Minimum direct gap and mean nearest-neighbour distance across sheets that contain germanium, calculated values

The table below lists the minimum direct gap and mean nearest-neighbour distance of 8 sheets that contain germanium, which I calculated with LDA in VASP.

| crystal | minimum direct gap (eV) | mean nearest-neighbour distance (Å) |
|---|---|---|
| GeBiSbTe4 | 0.574 | 2.955 |
| GeBi2Te3S | 0.494 | 2.893 |
| GeSb2Te3Se | 0.451 | 2.881 |
| Ba2GeSnSe4 | 0.474 | 2.818 |
| InGeBiSe4 | 0.672 | 2.718 |
| InGeBiS4 | 0.727 | 2.595 |
| GeSnPb2S4 | 1.053 | 2.559 |
| GeC | 2.091 | 1.860 |

The minimum direct gap ranges from 0.451 eV for GeSb2Te3Se to 2.091 eV for GeC. Sorting the table by minimum direct gap puts most crystals in roughly the reverse order by mean nearest-neighbour distance, so a larger minimum direct gap usually means a smaller mean nearest-neighbour distance. An example against the trend: GeBiSbTe4 has a larger minimum direct gap than GeSb2Te3Se, 0.574 eV compared with 0.451 eV, and still a larger mean nearest-neighbour distance, 2.955 Å compared with 2.881 Å. Taking only the 3 crystals that contain tellurium, I get a mean minimum direct gap of 0.506 eV, compared with 1.003 eV for all other entries.